We compute the maximum atomic spin moments of 12 crystals that contain manganese with PBE, using CP2K, and collect the results in the table below. A preceding relaxation with LDA provides the crystal structures used here. We obtain the mean atomic mass from the chemical formula, not from the calculations. Such calculations cannot tell whether each crystal is accessible in practice. Some of the structures exist only on paper.

```
crystal             structure  max. spin moment of an atom (μB)  mean atomic mass (u)
RbMnF3       cubic perovskite                               4.8                    39
ZrTiMn2O6                  R3                               4.7                    34
Mn3Pd3Si2Ge               P-6                               3.7                    68
MnFeNiPt                 P4mm                               3.5                    91
MnCoAs                 P4/nmm                               3.2                    63
MnZn2Ni                P4/mmm                               3.1                    61
Sr2TiMnO6              P4/mmm                               2.6                    37
SrMnSO2                P4/mmm                               2.6                    41
Sr2MnO4                I4/mmm                               2.6                    42
MnFe3                  P4/mmm                               2.3                    56
Mn2CrGaN               P4/mmm                               1.9                    49
MnFe2NiB4                  Pm                               1.6                    34
```

The entries do not reveal a consistent dependence of the mean atomic mass on the maximum atomic spin moment. The maximum atomic spin moment ranges from 1.6 μB for MnFe2NiB4 to 4.8 μB for RbMnF3.